**Density of states near the Fermi level, mean nearest-neighbour distance, work function and maximum atomic spin moment of films with (110) faces that contain nickel: calculated values**

Using VASP and PBEsol, we determined the density of states near the Fermi level, mean nearest-neighbour distance, work function and maximum atomic spin moment of 10 films with (110) faces that contain nickel. The table summarizes these results.

```
crystal        crystal structure                     film  DOS within 0.2 eV of the Fermi level (states/eV per atom)  mean nearest-neighbour distance (Å)  work function (eV)  max. spin moment of an atom (μB)
Ni(110)                      fcc                    6.1 Å                                                      1.749                                2.366                 4.6                             0.740
FeNi(110)                 P4/mmm                    5.1 Å                                                      1.261                                2.412                 4.7                             2.920
MnAlNi2(110)                   –   8 Å, Mn at the surface                                                      0.628                                2.420                 4.8                             3.619
MnCoNiPd(110)               Pmm2                    6.4 Å                                                      0.956                                2.442                 4.9                             3.732
NiRh4(110)                     –  13 Å, Ni at the surface                                                      1.549                                2.546                 4.8                             0.477
Ni2AuPt(110)                   –   8 Å, Au at the surface                                                      1.446                                2.550                 5.3                             0.678
Fe2Ni3Ru(110)             P4/mmm                    7.1 Å                                                      1.145                                2.435                 4.8                             2.912
MnFeNi2(110)                Pmmm                    8.0 Å                                                      1.186                                2.414                 4.8                             3.448
CoNi(110)                 P4/mmm                    8.6 Å                                                      1.328                                2.391                 4.9                             1.893
Fe3Ni2(110)                 C2/m                   11.2 Å                                                      0.989                                2.387                 4.8                             2.725
```

In general, a higher density of states near the Fermi level went together with a smaller maximum atomic spin moment, although not in every case. The comparison of FeNi(110) with Fe3Ni2(110) ran counter to this: a density of states near the Fermi level of 1.261 states/eV per atom against 0.989 states/eV per atom came with a maximum atomic spin moment of 2.920 μB against 2.725 μB, so the maximum atomic spin moment of FeNi(110) was larger. Grouping the crystals showed a mean maximum atomic spin moment of 3.600 μB for the 3 that contain manganese, against 1.764 μB for all others.